## Values of mean nearest-neighbour distance, shear modulus, longitudinal speed of sound and bulk modulus in a set of crystals of two elements

We calculated the mean nearest-neighbour distance, shear modulus, longitudinal speed of sound and bulk modulus of 8 crystals of two elements with vdW-DF3-opt2, using Quantum ESPRESSO 7.5, and list them in the following table.

| crystal | mean nearest-neighbour distance (Å) | shear modulus (GPa) | longitudinal speed of sound (km/s) | bulk modulus (GPa) |
|---|---|---|---|---|
| CuO (rock salt) | 2.103 | 36.80 | 5.9 | 197.67 |
| CdSe (zinc blende) | 2.661 | 13.99 | 3.5 | 48.57 |
| Si5Sn (I-4m2) | 2.415 | 50.47 | 6.7 | 77.85 |
| ZrN (rock salt) | 2.288 | 153.58 | 8.0 | 260.80 |
| MgB2 (P6/mmm) | 2.011 | 123.58 | 10.9 | 149.61 |
| ZnO (rock salt) | 2.146 | 67.75 | 6.3 | 180.21 |
| Zr3C2 (P-3m1) | 2.279 | 61.95 | 6.0 | 148.17 |
| HgSe (zinc blende) | 2.688 | 11.94 | 2.8 | 46.87 |

Crystals with a higher longitudinal speed of sound tend to have a higher shear modulus as well. The trend does not hold for Si5Sn and ZnO, among others: Si5Sn has the higher longitudinal speed of sound of the two (6.7 km/s against 6.3 km/s) but a lower shear modulus (50.47 GPa against 67.75 GPa). Values of longitudinal speed of sound range from 2.8 km/s for HgSe to 10.9 km/s for MgB2.